### A look at elastic constant C13, formation energy, Poisson's ratio and volume per atom in crystals that contain thorium

Here are 6 crystals that contain thorium with their elastic constant C13, formation energy, Poisson's ratio and volume per atom. Every value comes from an r2SCAN calculation run in the unnamed plane-wave code.

```
crystal          C13 (GPa)  formation energy (eV/atom)  Poisson's ratio  volume per atom (Å³)
ThSbTe (P4/nmm)      47.97                      −1.222            0.289                 30.27
ThSb2 (P4/nmm)       48.93                      −0.927            0.305                 29.80
ThCs2F6 (P-62m)      21.66                      −3.870            0.322                 19.37
ThPb2 (P4/nmm)       32.89                      −0.304            0.386                 31.24
ThBiTe (P4/nmm)      43.08                      −1.078            0.312                 31.53
ThAsTe (P4/nmm)      58.35                      −1.365            0.286                 27.67
```

ThAsTe has the highest elastic constant C13 in the table, at 58.35 GPa, and ThCs2F6 the lowest, at 21.66 GPa. Here Poisson's ratio and elastic constant C13 pull in opposite directions. Where the Poisson's ratio is higher, the elastic constant C13 is usually lower. Not every crystal fits. ThSb2 has a Poisson's ratio of 0.305 and ThSbTe one of 0.289, so the Poisson's ratio of ThSb2 is higher. Yet the elastic constant C13 of ThSb2 is higher: 48.93 GPa against 47.97 GPa. The 3 crystals that contain tellurium have a mean elastic constant C13 of 49.80 GPa, compared with 34.49 GPa for the rest. The series ThAsTe 58.35 GPa, ThSbTe 47.97 GPa, ThBiTe 43.08 GPa changes just one element, moving down a group, and the elastic constant C13 decreases at every step.